# Table of density and mean nearest-neighbour distance for crystals that contain tantalum

Listed here are 13 crystals that contain tantalum with their density and mean nearest-neighbour distance, as calculated with PET-MAD-S 1.6 in UPET 0.3.1. Mean atomic masses are taken from the formula of each crystal. They are not calculated results.

<table>
<tr><th>crystal</th><th>structure</th><th>density (g/cm³)</th><th>mean nearest-neighbour distance (Å)</th><th>mean atomic mass (u)</th></tr>
<tr><td>TiTa</td><td>P-3m1</td><td>10.6</td><td>2.900</td><td>114.41</td></tr>
<tr><td>TaRe2</td><td>I4/mmm</td><td>19.5</td><td>2.718</td><td>184.46</td></tr>
<tr><td>TaWSi4</td><td>F222</td><td>9.6</td><td>2.558</td><td>79.52</td></tr>
<tr><td>TaVMoSi6</td><td>P2</td><td>6.9</td><td>2.503</td><td>55.15</td></tr>
<tr><td>TaNb3B4</td><td>Pm-3m</td><td>8.5</td><td>2.309</td><td>62.86</td></tr>
<tr><td>TaNbCN</td><td>P-6m2</td><td>11.1</td><td>2.223</td><td>74.97</td></tr>
<tr><td>TaNb2N3</td><td>Cm</td><td>10.4</td><td>2.216</td><td>68.13</td></tr>
<tr><td>TiTaWC3</td><td>P3m1</td><td>11.8</td><td>2.183</td><td>74.78</td></tr>
<tr><td>Ti2TaC3</td><td>Immm</td><td>8.2</td><td>2.181</td><td>52.12</td></tr>
<tr><td>TaNb3V2C6</td><td>C2/m</td><td>8.3</td><td>2.146</td><td>52.80</td></tr>
<tr><td>Ta4N5</td><td>I4/m</td><td>13.0</td><td>2.103</td><td>88.20</td></tr>
<tr><td>TaNbVWO8</td><td>Imm2</td><td>8.0</td><td>1.960</td><td>53.05</td></tr>
<tr><td>TaVO5</td><td>Cmcm</td><td>4.6</td><td>1.808</td><td>44.56</td></tr>
</table>

No crystal here exceeds the mean nearest-neighbour distance of TiTa, which is 2.900 Å, and none falls below that of TaVO5, which is 1.808 Å. On the whole, the mean atomic mass is higher where the mean nearest-neighbour distance is larger. TaVMoSi6 has a larger mean nearest-neighbour distance than Ta4N5 (2.503 Å against 2.103 Å), yet its mean atomic mass is lower: 55.15 u against 88.20 u.